**Crystals of space group Pmmm: density and lattice parameter c**

Calculations with PBE+D3(BJ) in VASP give the density and lattice parameter c shown here. The set holds 6 crystals of space group Pmmm.

\begin{tabular}{lrr}
\hline
crystal & density (g/cm³) & c (Å) \\
\hline
Ag2SiPbO4 & 8.45 & 7.929 \\
Li2SiPbO4 & 6.18 & 7.153 \\
BiSbI4Cl4 & 4.93 & 8.942 \\
Te3O4 & 4.92 & 8.555 \\
NbSbI4Cl4 & 4.67 & 9.461 \\
VSbI4Cl4 & 4.52 & 9.412 \\
\hline
\end{tabular}

Of all the crystals here, Ag2SiPbO4 has the highest density. Its value is 8.45 g/cm³. The lowest density is that of VSbI4Cl4, 4.52 g/cm³. Density and lattice parameter c tend to move in opposite directions. Where the density is higher, the lattice parameter c is mostly smaller.

One exception is Ag2SiPbO4 compared with Li2SiPbO4. The density of Ag2SiPbO4 is higher (8.45 g/cm³ against 6.18 g/cm³). Its lattice parameter c, 7.929 Å, is still larger than the 7.153 Å of Li2SiPbO4. Of the crystals listed, 3 contain chlorine. On average their density is 4.71 g/cm³, against 6.52 g/cm³ for the rest.